**A table of band gap on the k-point mesh, net spin moment per atom and formation energy for crystals of three elements**

Below are calculated values of the band gap on the k-point mesh, net spin moment per atom and formation energy for 8 crystals of three elements, obtained with PBE+U in VASP 6.6.1. Gaps under 0.1 eV are given as zero.

```
crystal     structure  gap on the k-point mesh (eV)  net moment per atom (μB)  formation energy (eV/atom)
Eu3Al4Ni4       I-43m                           0.0                     1.938                       -0.37
Gd2MnGa8       P4/mmm                           0.0                     1.080                       -0.40
La2EuTe4        I-42d                           1.2                     1.000                       -1.88
BaGdCl5          C2/c                           3.9                     1.000                       -2.85
Rb4Mn2O5         C2/c                           0.2                     0.727                       -1.69
Mn2Al4O9         Pbam                           0.4                     0.533                       -2.80
Eu2Ga10Co3     P4/mbm                           0.0                     0.000                       -0.28
V3AuO8         P2_1/m                           0.5                     0.000                       -1.98
```

BaGdCl5 and Mn2Al4O9 have nearly the same formation energy (-2.85 eV/atom and -2.80 eV/atom), yet their band gap on the k-point mesh differs clearly, 3.9 eV against 0.4 eV. On the whole, crystals with a higher formation energy tend to have a smaller band gap on the k-point mesh, although the trend is not without exceptions. La2EuTe4 and Mn2Al4O9 go against this tendency: with a formation energy of -1.88 eV/atom, La2EuTe4 exceeds Mn2Al4O9 (-2.80 eV/atom) in this respect, yet its band gap on the k-point mesh, 1.2 eV, is larger than that of Mn2Al4O9, 0.4 eV.